This table holds calculated Young's modulus and maximum zone-centre phonon frequency without LO shift for 10 crystals that contain vanadium, obtained with PBEsol in the unnamed plane-wave code.

| crystal | Young's modulus (GPa) | max. phonon at Γ, no LO shift (cm⁻¹) |
|---|---|---|
| VMnB2 (Amm2) | 484 | 813.6 |
| V4C3 (Cmmm) | 427 | 768.7 |
| NbV3C4 (Pm-3m) | 544 | 736.1 |
| NbVBC (P3m1) | 401 | 675.1 |
| Ta2VN3 (Amm2) | 611 | 635.6 |
| ZrV2C (Cmcm) | 289 | 510.1 |
| V5Si (Cmmm) | 170 | 393.1 |
| TaVAl6 (P4/mmm) | 254 | 374.7 |
| V7Rh (Im-3m) | 131 | 299.6 |
| V4Pd5 (I4/mmm) | 140 | 280.9 |

The maximum zone-centre phonon frequency without LO shift ranged from 280.9 cm⁻¹ for V4Pd5 to 813.6 cm⁻¹ for VMnB2. Crystals with a higher Young's modulus mostly had a higher maximum zone-centre phonon frequency without LO shift as well. A counterexample was Ta2VN3 compared with V4C3. Its Young's modulus of 611 GPa exceeded the 427 GPa of V4C3, but its maximum zone-centre phonon frequency without LO shift of 635.6 cm⁻¹ was lower than the 768.7 cm⁻¹ of V4C3. Across the table, the 4 crystals that contain carbon had a mean maximum zone-centre phonon frequency without LO shift of 672.5 cm⁻¹, and the others one of 466.2 cm⁻¹.